The following table covers 15 films that contain vanadium and gives their mean nearest-neighbour distance and net spin moment per atom as calculated with PBE in Quantum ESPRESSO.

```
crystal	crystal structure	film	mean nearest-neighbour distance (Å)	net moment per atom (μB)
VNiSi(110)	half-Heusler	7.8 Å	2.32	0.018
VCrO4(110)	Cmcm	4.6 Å	1.80	0.500
TiVO4(100)	I-4m2	7.5 Å	1.83	0.146
VMo2N3(101)	–	8 Å, V at the surface	1.92	0.202
V2SeO3(100)	–	9 Å, Se at the surface	1.94	0.349
Sr2VO4(001)	I4/mmm	12.8 Å	2.12	0.114
VCo2Si(110)	Heusler	8.0 Å	2.38	0.267
VMnN(110)	I4_1md	5.6 Å	1.86	0.435
V2Mn2O7(110)	C2/m	15.3 Å	1.80	0.909
Nb2V3O10(001)	–	7 Å, Nb at the surface	1.90	0.200
VMnO4(100)	Cmmm	9.5 Å	1.85	0.665
VO2(001)	P4_2/mnm	4.3 Å	1.81	0.111
VWO4(100)	Cmmm	6.6 Å	1.87	0.222
VMnN2(11-20)	R-3m	4.3 Å	1.98	0.846
VMnBi2(11-20)	P-3m1	6.3 Å	2.77	1.461
```

Across the table, the net spin moment per atom and the mean nearest-neighbour distance vary without a clear connection.